This table holds the volume per atom and density of 8 crystals that contain molybdenum, calculated with LDA in Quantum ESPRESSO 7.5.

| crystal | volume per atom (Å³) | density (g/cm³) |
|---|---|---|
| TaMo2 (I4/mmm) | 15.67 | 13.17 |
| Ru5Mo (Cm) | 13.39 | 12.43 |
| Mo6C5 (C2/m) | 10.85 | 8.84 |
| Nb2W2Mo (I4/mmm) | 15.93 | 13.54 |
| ScCrMo2 (P2/m) | 14.76 | 8.13 |
| TaMoO4 (P-42_1m) | 11.06 | 8.53 |
| KMo3S3 (P6_3/m) | 19.55 | 5.14 |
| MoC (P6_3/mmc) | 10.06 | 8.91 |

I get the highest density for Nb2W2Mo, at 13.54 g/cm³, and the lowest density for KMo3S3, at 5.14 g/cm³. In this set, knowing the volume per atom of a crystal tells me little about its density. I use density = mean atomic mass / volume per atom, with mass in u and volume in Å³, times 1.6605 for g/cm³.